The volume per atom, lattice parameter c and elastic constant C13 of 10 crystals with the rutile structure were calculated with PBE in CP2K and are tabulated below.

| crystal | volume per atom (Å³) | c (Å) | C13 (GPa) |
|---|---|---|---|
| WO2 | 11.13 | 2.696 | 153 |
| SiO2 | 8.04 | 2.701 | 174 |
| GeO2 | 9.92 | 2.929 | 139 |
| NbO2 | 12.11 | 2.940 | 167 |
| RuO2 | 10.71 | 3.127 | 188 |
| ZnF2 | 12.29 | 3.194 | 81 |
| HfO2 | 12.53 | 3.222 | 146 |
| SnO2 | 12.88 | 3.289 | 110 |
| TeO2 | 15.16 | 3.453 | 116 |
| PdF2 | 14.27 | 3.512 | 93 |

The lattice parameter c broadly follows the volume per atom: crystals whose volume per atom is larger mostly have a larger lattice parameter c. WO2 departs from this: its volume per atom is larger than that of GeO2 (11.13 Å³ against 9.92 Å³), yet its lattice parameter c is smaller (2.696 Å against 2.929 Å).

TeO2 has the largest volume per atom in the table, at 15.16 Å³, and SiO2 the smallest, at 8.04 Å³. The volume per atom increases steadily down the group: SiO2 8.04 Å³, GeO2 9.92 Å³, SnO2 12.88 Å³.